We calculated the density, net spin moment per atom, Poisson's ratio and Young's modulus of 7 crystals of two elements. The calculations used PBEsol and were run in the unnamed code.

| crystal | density (g/cm³) | net moment per atom (μB) | Poisson's ratio | Young's modulus (GPa) |
|---|---|---|---|---|
| CoPt (R-3m) | 16.1 | 1.1 | 0.288 | 326.90 |
| MoSe2 (Pa-3) | 7.1 | 0.6 | 0.301 | 128.92 |
| MnNi (CsCl type) | 8.0 | 2.2 | 0.383 | 123.68 |
| NiPd (P4/mmm) | 10.9 | 0.6 | 0.326 | 219.47 |
| Mn3Si (P6_3/mmc) | 7.3 | 1.0 | 0.354 | 172.05 |
| VCo2 (Immm) | 8.6 | 0.4 | 0.326 | 251.32 |
| CrN (rock salt) | 6.6 | 0.9 | 0.290 | 254.38 |

As a tendency, the Poisson's ratio is lower in crystals whose Young's modulus is higher. An exception to the trend: NiPd has a higher Young's modulus than MoSe2 (219.47 GPa against 128.92 GPa), but a higher Poisson's ratio (0.326 against 0.301). The Poisson's ratio is highest for MnNi (0.383) and lowest for CoPt (0.288).